## Poisson's ratio, band gap, mean nearest-neighbour distance and transverse speed of sound for a set of crystals of space group Cmcm

For 10 crystals of space group Cmcm, the Poisson's ratio, band gap, mean nearest-neighbour distance and transverse speed of sound were calculated with PBE, using the unnamed plane-wave code. The values are collected below.

```
crystal	Poisson's ratio	band gap (eV)	mean nearest-neighbour distance (Å)	transverse speed of sound (km/s)
ZrSi2	0.20	0.0	2.5840	4.42
Mo3B	0.32	0.0	2.3289	3.49
ZrTiGe	0.28	0.0	2.6859	3.13
Li2In	0.24	0.0	2.8293	2.19
LiTaO3	0.36	3.7	1.9149	2.00
SrLa2O4	0.38	2.8	2.4230	2.00
Cu3Se2S	0.36	0.0	2.3269	1.99
InSb	0.29	0.0	3.0034	1.63
TaAgO3	0.40	1.8	1.9704	1.40
Ag2S	0.35	0.9	2.4451	1.18
```

The mean nearest-neighbour distance and the Poisson's ratio tend to run against each other. A larger mean nearest-neighbour distance usually comes with a lower Poisson's ratio. One case against the tendency: InSb has a mean nearest-neighbour distance of 3.0034 Å and ZrSi2 one of 2.5840 Å, but the Poisson's ratio of InSb (0.29) is higher than that of ZrSi2 (0.20). Split by whether they contain oxygen, the crystals give mean Poisson's ratios of 0.38 (the 3 that do) and 0.29 (the rest). Of the crystals in the table, TaAgO3 has the highest Poisson's ratio, 0.40, and ZrSi2 the lowest, 0.20.

Compared with measurement, band gaps from PBE are usually too small.